Here 10 crystals of space group Imm2 are listed with density and minimum optical phonon frequency. These values were calculated in MACE with MACE-MPA-0.

| crystal | density (g/cm³) | min. optical phonon at Γ (cm⁻¹) |
|---|---|---|
| Ga3Sb2P | 5.1 | 60.0 |
| Ga2BAs3 | 5.1 | 80.5 |
| Ga3Sb2As | 5.3 | 57.3 |
| YAlInN3 | 6.2 | −283.5 |
| FeNiRuSi6 | 5.2 | 95.2 |
| RbInPdO3 | 6.6 | −249.9 |
| KLaRu2O6 | 6.3 | −58.1 |
| Ga3Sb2N | 5.7 | 50.8 |
| HfTiTaO6 | 9.0 | −127.8 |
| ZrHfTiO6 | 7.2 | −133.5 |

The density and the minimum optical phonon frequency tend to move in opposite directions in this table. One exception is HfTiTaO6. Its density of 9.0 g/cm³ exceeds the 6.2 g/cm³ of YAlInN3. Its minimum optical phonon frequency, −127.8 cm⁻¹, is nevertheless higher than the −283.5 cm⁻¹ of YAlInN3. The minimum optical phonon frequency ranges from −283.5 cm⁻¹ for YAlInN3 to 95.2 cm⁻¹ for FeNiRuSi6. Imaginary phonon frequencies are listed here as negative numbers. Where one appears, the structure is not stable in this form. Some crystals in this set exist only on paper. Calculations of this kind cannot tell which ones can be made.